### Volume per atom, density of states near the Fermi level, phonon-limited resistivity at 300 K and Fermi velocity of elemental crystals

For each of 8 elemental crystals, the table shows the volume per atom, density of states near the Fermi level, phonon-limited resistivity at 300 K and Fermi velocity. These figures were computed with r2SCAN, using the unnamed code.

\begin{tabular}{lrrrrr}
\hline
crystal & structure & volume per atom (Å³) & DOS within 0.2 eV of the Fermi level (states/eV per atom) & resistivity from phonons at 300 K (μΩ cm) & mean Fermi velocity (×10⁵ m/s) \\
\hline
Na & hcp & 37.73 & 0.46 & 2.90 & 10.868 \\
Na & C2/m & 37.73 & 0.46 & 2.97 & 10.457 \\
Na & fcc & 37.72 & 0.45 & 2.81 & 11.077 \\
Hf & P6/mmm & 22.05 & 0.70 & 35.68 & 3.439 \\
Li & hcp & 20.96 & 0.45 & 9.09 & 8.424 \\
Pd & R-3m & 14.96 & 2.18 & 16.94 & 2.376 \\
Ru & R-3m & 13.53 & 0.84 & 11.71 & 5.609 \\
Cu & R-3m & 11.44 & 0.29 & 1.94 & 10.558 \\
\hline
\end{tabular}

The Fermi velocity mostly runs against the phonon-limited resistivity at 300 K. A higher phonon-limited resistivity at 300 K usually comes with a lower Fermi velocity. Compare Na (hcp) with Cu. With 2.90 μΩ cm against 1.94 μΩ cm, Na (hcp) has the higher phonon-limited resistivity at 300 K. Its Fermi velocity, however, is higher, at 10.868 ×10⁵ m/s against 10.558 ×10⁵ m/s. Crystals that contain sodium, 3 in all, average 2.89 μΩ cm in phonon-limited resistivity at 300 K, against 15.07 μΩ cm for the rest. The phonon-limited resistivity at 300 K ranges from 1.94 μΩ cm for Cu to 35.68 μΩ cm for Hf.